## Crystals of space group P4/mmm that contain oxygen and their lattice parameter a, density of states near the Fermi level and density

Below, 12 crystals of space group P4/mmm that contain oxygen are listed together with their lattice parameter a, density of states near the Fermi level and density. All values were computed in GPAW 26.7.0 with LDA.

```
crystal    a (Å)  DOS within 0.2 eV of the Fermi level (states/eV per atom)  density (g/cm³)
TiTaPb2O6  3.950                                                       0.28             10.0
HfNbPb2O6  4.040                                                       0.35              9.8
RuSnPb2O6  3.910                                                       0.42              9.8
TiMnPb2O6  3.847                                                       0.15              9.0
TiVPb2O6   3.847                                                       0.29              8.9
TiNbPb2O6  3.943                                                       0.23              8.8
CdCuO2     3.791                                                       0.18              7.9
Sr2NbSnO6  3.991                                                       0.34              6.3
WClO2      3.746                                                       0.33              6.2
BaNbSO2    4.103                                                       0.26              6.1
Sr2TiNbO6  3.921                                                       0.18              5.7
SrVSeO2    3.905                                                       0.45              5.6
```

SrVSeO2 and TiMnPb2O6 mark the two ends of the density of states near the Fermi level range, at 0.45 states/eV per atom and 0.15 states/eV per atom respectively. The lattice parameter a shows no systematic dependence on the density of states near the Fermi level for these crystals. The 5 crystals that contain titanium have a mean density of states near the Fermi level of 0.23 states/eV per atom, compared with 0.33 states/eV per atom for the others.